### Band gap, density and volume per atom for a set of crystals that contain boron

For this exercise I calculated the band gap, density and volume per atom of 10 crystals that contain boron with HISS, running the unnamed code, and collected the results in the table below. I did not calculate the mean atomic mass. It comes directly from the chemical formula.

```
crystal	structure	mean atomic mass (u)	band gap (eV)	density (g/cm³)	volume per atom (Å³)
BN	wurtzite	12.41	7.28	3.575	5.8
BP	wurtzite	20.89	1.97	3.027	11.5
TiB	I4_1/amd	29.34	0.00	4.727	10.3
B4As3P	Cm	37.37	2.02	4.814	12.9
Al3BAs2P2	Fmm2	37.94	1.90	3.335	18.9
HfNb5B4	P4/m	68.63	0.00	8.933	12.8
AlGaBSb3	Imm2	78.80	0.80	5.290	24.7
Hf3Nb3B4	Amm2	85.74	0.00	10.564	13.5
WB	I4_1/amd	97.33	0.00	15.913	10.2
Hf5NbB4	P4/m	102.86	0.00	11.974	14.3
```

As a rule, where the mean atomic mass is higher, the band gap is smaller. Compare AlGaBSb3 with TiB: with mean atomic mass values of 78.80 u and 29.34 u, the mean atomic mass of AlGaBSb3 is higher. Its band gap, however, is larger, at 0.80 eV against 0.00 eV. Among the 3 crystals that contain niobium, the band gap averages 0.00 eV. The remaining crystals average 2.00 eV.